For 6 crystals of space group I-42d, the band gaps were calculated with PBEsol+D3(BJ) using Quantum ESPRESSO, and the results are collected in the following table. All structures had first been relaxed using r2SCAN, and these calculations start from the relaxed geometries. Unlike the other columns, the mean atomic mass is not calculated but is fixed by the chemical formula.

```
crystal  mean atomic mass (u)  band gap (eV)
CdGeP2                  61.75          0.740
MgSnAs2                 73.21          0.467
MgSiAs2                 50.56          1.117
CdGeN2                  53.26          0.805
MgGeAs2                 61.69          0.685
CdGeAs2                 83.72          0.000
```

Crystals with a higher mean atomic mass tend to have a smaller band gap, although the relation is not strict. The comparison of CdGeP2 with MgGeAs2 runs against this pattern. Although CdGeP2 has a higher mean atomic mass (61.75 u versus 61.69 u), its band gap of 0.740 eV is larger than that of MgGeAs2 (0.685 eV). Among the crystals in the table, MgSiAs2 has the largest band gap, at 1.117 eV, and CdGeAs2 the smallest, at 0.000 eV. A clear trend appears in the series CdGeN2 0.805 eV, CdGeP2 0.740 eV, CdGeAs2 0.000 eV. Here a single element moves down its group, and the band gap becomes smaller each time.

Band gaps from PBEsol+D3(BJ) tend to be smaller than measured band gaps.